**Calculated ionisation energy, electron affinity and minimum direct gap of single layers**

Calculations with HSE06 in VASP 6.6.1 were performed for 9 single layers, and the resulting ionisation energy, electron affinity and minimum direct gap are collected in the table below. All calculations were performed on structures previously relaxed with LDA.

| crystal | ionisation energy (eV) | electron affinity (eV) | minimum direct gap (eV) |
|---|---|---|---|
| TiO2 | 9.4 | 4.93 | 4.636 |
| HfS2 | 6.9 | 4.88 | 2.967 |
| ZrS2 | 6.9 | 5.00 | 2.598 |
| WMoS4 | 6.2 | 3.77 | 2.438 |
| MoSeS | 6.0 | 3.65 | 2.301 |
| WMoSe4 | 5.6 | 3.44 | 2.165 |
| ZrSe2 | 5.9 | 4.94 | 1.854 |
| Bi2Se3 | 6.3 | 4.81 | 1.798 |
| WMoTe4 | 5.1 | 3.38 | 1.732 |

The lowest ionisation energy is obtained for WMoTe4, with 5.1 eV, and the highest for TiO2, with 9.4 eV. As a rule, the crystals with the higher ionisation energy are also those with the larger minimum direct gap. An exception is found in Bi2Se3 and MoSeS: Bi2Se3 has the higher ionisation energy of the two (6.3 eV against 6.0 eV), yet its minimum direct gap is smaller than that of MoSeS (1.798 eV against 2.301 eV). A mean ionisation energy of 5.7 eV is found for the 4 crystals that contain molybdenum, compared with 7.1 eV for the rest.